### Point defects in crystals that contain phosphorus: calculated maximum gap near the Fermi level and change in volume per atom

This table collects the maximum gap near the Fermi level and change in volume per atom of 10 point defects in crystals that contain phosphorus. Each value was calculated in SIESTA with LDA.

| crystal | crystal structure | defect | max. gap near the Fermi level (eV) | change in volume (%) |
|---|---|---|---|---|
| CdSnP2 | I-42d | Ge-doped, cell of 40 atoms | 0.47 | -1.175 |
| AlIn3P4 | R3m | Zn-doped, cell of 32 atoms | 1.14 | -0.489 |
| Ga3In4AsP6 | Cm | 25% Pb | 0.25 | 3.233 |
| GaIn3P4 | P-43m | 6.25% Te | 0.71 | 2.953 |
| Ga4As3P | P-43m | S-doped, cell of 32 atoms | 0.62 | 1.294 |
| CdP2 | Pna2_1 | Zn-doped, cell of 24 atoms | 1.32 | -1.861 |
| Ga5As4P | R3m | 6.25% Bi | 0.31 | 1.748 |
| InP | zinc blende | Sc-doped, cell of 32 atoms | 0.99 | -0.052 |
| GaInP2 | P-4m2 | 12.5% Si | 0.97 | 0.069 |
| AlIn5P6 | Pm | Cd-doped, cell of 24 atoms | 0.94 | -0.464 |

With 3.233 %, the change in volume per atom of Ga3In4AsP6 with 25% Pb is the largest in the table. That of Zn-doped CdP2, -1.861 %, is the smallest. The table shows a tendency for the maximum gap near the Fermi level to be smaller in crystals whose change in volume per atom is larger. The comparison of GaInP2 with 12.5% Si with Ge-doped CdSnP2 departs from the trend: the change in volume per atom is 0.069 % for GaInP2 with 12.5% Si and -1.175 % for Ge-doped CdSnP2, but the maximum gap near the Fermi level is 0.97 eV and 0.47 eV, so GaInP2 with 12.5% Si has the larger value.